# Substitution energy, change in volume per atom and maximum gap near the Fermi level for a set of rubidium-doped crystals

The data cover 6 rubidium-doped crystals. For each one the table gives the substitution energy, change in volume per atom and maximum gap near the Fermi level. We calculated them with PBEsol, using VASP.

| crystal | crystal structure | defect | substitution energy (eV) | change in volume (%) | max. gap near the Fermi level (eV) |
|---|---|---|---|---|---|
| KBrO4 | I4_1/a | Rb-doped, cell of 24 atoms | 0.00 | 2.62 | 3.138 |
| CsCl | rock salt | Rb-doped, cell of 32 atoms | 0.10 | -0.91 | 4.859 |
| CsF | rock salt | Rb-doped, cell of 32 atoms | 0.04 | -1.00 | 5.354 |
| KBrO3 | R3m | Rb-doped, cell of 35 atoms | -0.03 | 0.78 | 3.538 |
| Ba2HfTiO6 | Fm-3m | Rb-doped, cell of 40 atoms | 4.44 | 0.00 | 2.446 |
| K3TaO8 | I-42m | Rb-doped, cell of 24 atoms | 0.05 | 2.27 | 3.175 |

Crystals with a larger change in volume per atom mostly have a smaller maximum gap near the Fermi level. There are exceptions. Compare Rb-doped K3TaO8 and Rb-doped Ba2HfTiO6. Rb-doped K3TaO8 has the larger change in volume per atom, 2.27 % against 0.00 %. But its maximum gap near the Fermi level is larger, 3.175 eV against 2.446 eV. 3 crystals in the table contain potassium. Their mean maximum gap near the Fermi level is 3.284 eV, against 4.220 eV for the rest. The maximum gap near the Fermi level is largest for Rb-doped CsF and smallest for Rb-doped Ba2HfTiO6. The values are 5.354 eV and 2.446 eV.